**Crystals that contain chromium, density, formation energy and volume per atom from calculation**

For 11 crystals that contain chromium, density, formation energy and volume per atom were computed at the rev-vdW-DF2 level using VASP and are summarized in the table. Unlike the other columns, the mean atomic mass follows from the chemical formula rather than from calculation.

| crystal | structure | density (g/cm³) | formation energy (eV/atom) | mean atomic mass (u) | volume per atom (Å³) |
|---|---|---|---|---|---|
| CrWO6 | P2_1/m | 5.644 | −1.92 | 41.5 | 12.2 |
| CrS2 | Pa-3 | 4.188 | −0.67 | 38.7 | 15.3 |
| CrS2 | Fd-3m | 3.726 | −0.66 | 38.7 | 17.2 |
| TaCrAs2Cl2 | P-6m2 | 6.670 | −0.43 | 75.6 | 18.8 |
| CrPt3Se8 | P2/m | 8.548 | −0.38 | 105.8 | 20.5 |
| VCrTe2Se2 | P-6m2 | 6.584 | −0.33 | 86.0 | 21.7 |
| MnCrCl6 | R3 | 3.017 | −1.17 | 40.0 | 22.0 |
| CrTeSe | P3m1 | 6.322 | −0.30 | 86.2 | 22.6 |
| TiCrCl6 | R3 | 2.830 | −1.52 | 39.1 | 22.9 |
| VCrTe4 | P2/m | 6.728 | −0.21 | 102.2 | 25.2 |
| TiCrTe4 | C2/m | 6.501 | −0.42 | 101.7 | 26.0 |

The highest formation energy is found for VCrTe4, the lowest formation energy for CrWO6. In most cases the density is higher where the formation energy is higher. CrTeSe deviates from this trend: its formation energy (−0.30 eV/atom) exceeds that of TaCrAs2Cl2 (−0.43 eV/atom), yet its density (6.322 g/cm³) is lower than that of TaCrAs2Cl2 (6.670 g/cm³). The tendency is also broken by CrS2 (Fd-3m) relative to CrWO6: formation energy of −0.66 eV/atom against −1.92 eV/atom, but density of 3.726 g/cm³ against 5.644 g/cm³, so the density of CrS2 (Fd-3m) is lower despite its higher formation energy.